# Results: density, volume per atom and formation energy for crystals of space group P-6m2

I ran r2SCAN calculations in the unnamed code for 14 crystals of space group P-6m2 and collected their density, volume per atom and formation energy in the table below.

| crystal | density (g/cm³) | volume per atom (Å³) | formation energy (eV/atom) |
|---|---|---|---|
| Ir9Mo | 21.1 | 14.36 | 0.008 |
| Cu5Pt3 | 13.6 | 13.78 | 0.041 |
| Cu3Au3Sn2 | 12.4 | 16.99 | 0.047 |
| Hf3TiN4 | 11.9 | 11.12 | -1.825 |
| Th2Co3Au | 11.5 | 20.11 | -0.140 |
| In7Ag | 7.5 | 25.13 | 0.056 |
| Zr3NbN4 | 7.5 | 11.67 | -1.723 |
| Zr2CN | 6.9 | 12.59 | -1.370 |
| TiNi6Si4 | 6.6 | 11.73 | -0.592 |
| ZnIn2SiO6 | 6.0 | 11.55 | -1.879 |
| Al2InCuO4 | 5.7 | 10.82 | -2.339 |
| LaYAl6 | 3.8 | 21.03 | -0.470 |
| Al4SbPS3 | 3.2 | 20.69 | -0.434 |
| Li7Mg | 0.7 | 20.74 | -0.015 |

The volume per atom ranges from 10.82 Å³ for Al2InCuO4 to 25.13 Å³ for In7Ag. As a rule in this table, a higher formation energy goes together with a larger volume per atom. I note Cu5Pt3 against LaYAl6 as an exception: the formation energy is 0.041 eV/atom vs. -0.470 eV/atom, so the formation energy of Cu5Pt3 is higher, while its volume per atom, 13.78 Å³, is smaller than the 21.03 Å³ I get for LaYAl6. Among the entries, 3 crystals contain nitrogen. Their mean volume per atom is 11.79 Å³, while the others average 16.99 Å³.